## Density, volume per atom and density of states near the Fermi level of crystals of space group P3m1 that contain sulfur, calculated values

The table below gives the density, volume per atom and density of states near the Fermi level of 13 crystals of space group P3m1 that contain sulfur, as calculated with LDA in VASP 6.6.1.

| crystal | density (g/cm³) | volume per atom (Å³) | DOS within 0.2 eV of the Fermi level (states/eV per atom) |
|---|---|---|---|
| LiFeSeS | 4.19 | 17.227 | 0.56 |
| TiMoTeS3 | 5.37 | 18.945 | 0.67 |
| ZrMoTeS3 | 5.68 | 20.027 | 0.62 |
| MoSnTeS3 | 5.83 | 20.814 | 0.44 |
| Nb2TeSeS2 | 6.12 | 20.630 | 1.04 |
| TaMoSeS3 | 6.83 | 18.321 | 0.43 |
| InAuSeS | 7.07 | 24.817 | 0.16 |
| NbWSe2S2 | 7.31 | 18.878 | 0.46 |
| HfTeS | 7.70 | 24.315 | 0.26 |
| NbReSe3S | 7.86 | 19.292 | 0.75 |
| TaWSeS3 | 8.15 | 18.343 | 0.40 |
| ReMoSe3S | 8.22 | 18.567 | 0.55 |
| ReWSeS3 | 8.55 | 17.656 | 0.59 |

The highest density in the table belongs to ReWSeS3 (8.55 g/cm³). The lowest is that of LiFeSeS (4.19 g/cm³). The values of the density of states near the Fermi level and those of the density vary independently of one another, as far as this table shows. Taking separately the 3 crystals that contain rhenium, one obtains a mean density of 8.21 g/cm³. The remaining crystals give 6.42 g/cm³.